# Computed band gap, formation energy and volume per atom of crystals of space group C2/m that contain oxygen

The following 12 crystals of space group C2/m that contain oxygen were calculated with r2SCAN. The program was VASP. The table shows their band gap, formation energy and volume per atom. The mean atomic mass depends only on the formula. It is therefore not an outcome of the calculations.

| crystal | band gap (eV) | mean atomic mass (u) | formation energy (eV/atom) | volume per atom (Å³) |
|---|---|---|---|---|
| Nb3WO8 | 0.0 | 49.2 | -2.592 | 11.61 |
| AlGa3Cu4O8 | 1.5 | 38.6 | -1.730 | 10.71 |
| Na2TaO3 | 1.0 | 45.8 | -2.424 | 11.59 |
| LaGaAu2O4 | 1.3 | 83.3 | -1.747 | 15.62 |
| AlGa2Cu3O6 | 1.6 | 37.8 | -1.798 | 10.61 |
| ZnCd2O3 | 0.0 | 56.4 | -1.076 | 13.38 |
| NbO2 | 0.0 | 41.6 | -2.804 | 13.53 |
| Ta2O5 | 3.6 | 63.1 | -2.958 | 17.50 |
| Ba2Cu3AgO4 | 1.9 | 63.7 | -1.475 | 17.02 |
| TiGe3O8 | 2.2 | 32.8 | -2.215 | 9.63 |
| MgV2O6 | 2.9 | 24.7 | -2.690 | 12.96 |
| HfSi3O8 | 4.1 | 32.6 | -3.025 | 8.85 |

Among these crystals, the volume per atom of Ta2O5 is largest, namely 17.50 Å³. That of HfSi3O8 is smallest, namely 8.85 Å³. Crystals with a larger volume per atom tend to have a higher mean atomic mass as well. The rule is not strict. Not every pair follows this. MgV2O6 has a volume per atom of 12.96 Å³, and AlGa3Cu4O8 one of 10.71 Å³. The mean atomic mass of MgV2O6 is lower, however, at 24.7 u compared with 38.6 u. The same holds for NbO2 and Nb3WO8. The volume per atom of NbO2 is 13.53 Å³, and that of Nb3WO8 is 11.61 Å³. Thus NbO2 has the larger volume per atom. Its mean atomic mass of 41.6 u is nevertheless lower than the 49.2 u of Nb3WO8. These calculations cannot tell us whether every crystal listed can be made. Some are known only on paper.